**Computed bulk modulus, elastic constant C33 and maximum zone-centre phonon frequency without LO shift in crystals that contain tellurium**

All bulk modulus, elastic constant C33 and maximum zone-centre phonon frequency without LO shift values in the following table come from MACE-MPA-0+D3(BJ) calculations in MACE. The table covers 15 crystals that contain tellurium.

| crystal | structure | bulk modulus (GPa) | C33 (GPa) | max. phonon at Γ, no LO shift (cm⁻¹) |
|---|---|---|---|---|
| Mg2Zn4Te3Se3 | P3m1 | 49 | 91.01 | 315 |
| MgZn4Te5 | R3m | 50 | 87.44 | 273 |
| Zn3Hg3Te5S | P3m1 | 46 | 84.06 | 258 |
| ZnCd4TeSe4 | R3m | 45 | 75.91 | 213 |
| Mg2Cd4Te3Se3 | P3m1 | 41 | 63.09 | 292 |
| Mg2Hg4Te3Se3 | P3m1 | 41 | 59.37 | 282 |
| ScSb3Te5S | R3m | 36 | 54.91 | 230 |
| Bi2TeSe | P3m1 | 43 | 53.25 | 167 |
| Au2HgSiTe4 | I-42m | 49 | 51.45 | 295 |
| Sc2Te2Se | R3m | 27 | 51.00 | 247 |
| Ga2TeSe | P-3m1 | 32 | 49.54 | 272 |
| Ga2TeSe | R3m | 32 | 45.89 | 264 |
| Li2HgSiTe4 | I-42m | 30 | 36.92 | 364 |
| Al8Te3Se3S2 | P3m1 | 29 | 32.56 | 408 |
| BiAsTe2S | R3m | 17 | 11.71 | 235 |

A higher elastic constant C33 tends to come with a higher bulk modulus here, although the pattern is not strict. There are exceptions, such as Mg2Cd4Te3Se3 and Au2HgSiTe4: Mg2Cd4Te3Se3 has the higher elastic constant C33 (63.09 GPa against 51.45 GPa), yet its bulk modulus is lower (41 GPa against 49 GPa). Sc2Te2Se and Ga2TeSe (R3m) do not follow the tendency either: Sc2Te2Se has the higher elastic constant C33 (51.00 GPa against 45.89 GPa), yet its bulk modulus is lower (27 GPa against 32 GPa). Among the 4 crystals that contain zinc, the elastic constant C33 averages 84.61 GPa. The remaining crystals average 46.34 GPa. Keep in mind that these calculations say nothing about whether each crystal can actually be made. Some are known only on paper.